# Calculated net spin moment per atom, surface energy and work function for films with (100) faces

Below are the net spin moment per atom, surface energy and work function of 8 films with (100) faces. They were calculated with VASP 6.6.1, using PBE.

```
crystal,crystal structure,film,net moment per atom (μB),surface energy (J/m²),work function (eV)
CoPd(100),C2/m,4.4 Å,1.16,1.53,4.942
CsVAs2Te7(100),C2,10.6 Å,0.09,0.17,4.426
Fe3C(100),Pnma,7.5 Å,1.56,2.95,4.118
TiNbO4(100),P-42_1m,4.8 Å,0.10,0.81,4.377
CeAl2Ga2(100),I4/mmm,4.2 Å,0.22,1.02,4.148
Fe2CoNi(100),Imm2,4.9 Å,2.02,2.14,4.255
VO2(100),rutile,11.5 Å,0.33,0.45,5.804
IrSnO4(100),Cmmm,13.3 Å,0.08,1.38,6.424
```

Crystals with a higher surface energy mostly had a larger net spin moment per atom as well. IrSnO4(100) and VO2(100) did not follow this tendency. IrSnO4(100) had the higher surface energy of the two (1.38 J/m² against 0.45 J/m²), but its net spin moment per atom of 0.08 μB was smaller than the 0.33 μB of VO2(100). Fe3C(100) had the highest surface energy in the table (2.95 J/m²), and CsVAs2Te7(100) had the lowest surface energy (0.17 J/m²).